### Films with (010) faces that contain arsenic, computed surface energy and work function

The table lists the surface energy and work function of 13 films with (010) faces that contain arsenic, calculated with PBE in VASP.

| crystal | crystal structure | film | surface energy (J/m²) | work function (eV) |
|---|---|---|---|---|
| K2CuAs(010) | Cmcm | 7.6 Å | 0.41 | 1.751 |
| Ba2AlAs(010) | Amm2 | 7.6 Å | 0.63 | 2.904 |
| Y2GaSn2As(010) | Amm2 | 6.6 Å | 0.76 | 3.777 |
| Ru2AsP(010) | Pmc2_1 | 19.5 Å | 1.87 | 4.183 |
| NbVAs4(010) | Cm | 5.0 Å | 1.47 | 4.293 |
| MoAs(010) | Pnma | 10.1 Å | 1.55 | 4.347 |
| Nb2AsP(010) | Imm2 | 5.1 Å | 2.47 | 4.391 |
| GaCoCuAs(010) | Pmn2_1 | 11.5 Å | 1.46 | 4.433 |
| GaInSbAs(010) | Pmm2 | 19.8 Å | 0.38 | 4.442 |
| Ga3SbAs2(010) | Imm2 | 6.3 Å | 0.57 | 4.552 |
| MoAsP(010) | Cmc2_1 | 11.6 Å | 0.95 | 4.736 |
| Al3SbAs2(010) | Imm2 | 6.3 Å | 0.71 | 4.876 |
| NbAs2(010) | C2/m | 3.4 Å | 1.14 | 5.019 |

Range of the work function: from 1.751 eV for K2CuAs(010) to 5.019 eV for NbAs2(010). Sorting by the surface energy gives no recognizable order in the work function.